## Table of change in volume per atom, distance to the site's neighbours and substitution energy for point defects in crystals that contain magnesium

I ran MACE-MPA-0 calculations in MACE for 13 point defects in crystals that contain magnesium. The table gives their change in volume per atom, distance to the site's neighbours and substitution energy.

```
crystal,crystal structure,defect,change in volume (%),mean distance to neighbours (Å),substitution energy (eV)
CsMgCl3,P6_3/mmc,"Rb-doped, cell of 30 atoms",-0.875,3.7828,0.20
Mg2Zn3Te5,R3m,"Ag-doped, cell of 30 atoms",1.804,2.8194,0.86
MgAlInSe4,I-4,"Ge-doped, cell of 56 atoms",-0.191,2.4293,1.88
MgCN2,P6_3/mmc,"Sb-doped, cell of 72 atoms",-0.468,2.3641,3.52
SrMg2N2,P4mm,"C-doped, cell of 40 atoms",0.977,2.3484,2.90
MgZn5O6,Cm,"Ag-doped, cell of 36 atoms",1.593,2.2770,3.12
Mg3Al2O6,R3m,"Sb-doped, cell of 44 atoms",2.241,2.2580,5.55
Mg3ZnO4,R-3m,"H-doped, cell of 72 atoms",0.669,2.2145,5.95
Mg2SiGeN4,P2_1,"O-doped, cell of 32 atoms",0.310,2.0436,-2.39
MgScGaO4,R3m,"Li-doped, cell of 28 atoms",-0.736,2.0245,2.39
MgSiN2,Pna2_1,"O-doped, cell of 32 atoms",0.621,1.8607,-2.13
Mg2SiSnN4,I-4,"C-doped, cell of 32 atoms",0.523,1.8356,2.87
Mg3CdO4,P-4m2,"Al-doped, cell of 32 atoms",-0.365,1.8187,-1.03
```

Rb-doped CsMgCl3 has the largest distance to the site's neighbours in the table, at 3.7828 Å. Al-doped Mg3CdO4 has the smallest, at 1.8187 Å. I see no clear relation between distance to the site's neighbours and substitution energy in this table.

For the 3 crystals that contain silicon, I get a mean distance to the site's neighbours of 1.9133 Å. The remaining ones give 2.4337 Å. The distance to the site's neighbours hardly differs between O-doped MgSiN2 and C-doped Mg2SiSnN4 (1.8607 Å and 1.8356 Å). The substitution energy does: −2.13 eV for O-doped MgSiN2, 2.87 eV for C-doped Mg2SiSnN4.